Below you'll find 6 crystals of two elements with their degree of spin polarisation near the Fermi level, maximum atomic spin moment and density of states near the Fermi level. These are calculated values. The method was WC, run in PySCF 2.15.1. The geometries come from an earlier relaxation with PBE. That is not the method behind the values here.

```
crystal,degree of spin polarisation (%),max. spin moment of an atom (μB),DOS within 0.2 eV of the Fermi level (states/eV per atom)
HoS (rock salt),4.7,4.06,0.480
NiPt (P4/mmm),57.4,0.80,1.418
TbS (rock salt),58.8,6.68,1.609
TmN (rock salt),98.3,1.82,2.312
ErAl2 (cubic Laves),75.5,2.76,2.742
HoTe (rock salt),95.0,3.49,7.207
```

For degree of spin polarisation near the Fermi level, TmN is at the top with 98.3 %. HoS is at the bottom with 4.7 %. Crystals with a higher density of states near the Fermi level mostly have a higher degree of spin polarisation near the Fermi level as well. It is a tendency, not a strict rule. Against this, ErAl2 has a higher density of states near the Fermi level than TmN (2.742 states/eV per atom against 2.312 states/eV per atom). Its degree of spin polarisation near the Fermi level, 75.5 %, is lower than that of TmN, 98.3 %.